Here we look at 11 crystals of three elements. For each one, the density and mean nearest-neighbour distance were computed with r2SCAN, using the unnamed plane-wave code, and the results are collected in the table.

| crystal | density (g/cm³) | mean nearest-neighbour distance (Å) |
|---|---|---|
| LiCuS (P6_3/mmc) | 3.84 | 2.4209 |
| ScAlGa (Imma) | 4.49 | 2.7869 |
| Y3MgO (Pm-3m) | 4.51 | 2.6176 |
| Ag2BrCl (P-4m2) | 4.81 | 2.6235 |
| CoNiSi4 (Imma) | 5.03 | 2.2929 |
| Mg3ZnAg2 (P6_3/mmc) | 5.17 | 2.7039 |
| Sr3NbO4 (Pm-3m) | 5.74 | 2.4767 |
| Ti2HgC2 (P4mm) | 6.28 | 2.0987 |
| Nb2CoSi2 (Immm) | 7.13 | 2.4032 |
| AlCuAg2 (Pmm2) | 8.38 | 2.7118 |
| Ni2AgIr3 (P3m1) | 16.14 | 2.5744 |

Scanning the density column, you will find the largest value for Ni2AgIr3, at 16.14 g/cm³, and the smallest for LiCuS, at 3.84 g/cm³. For mean nearest-neighbour distance and density, this table shows no clear relation. Splitting the table helps here. Crystals that contain silver, 4 in all, average 8.62 g/cm³ in density, and the rest average 5.29 g/cm³.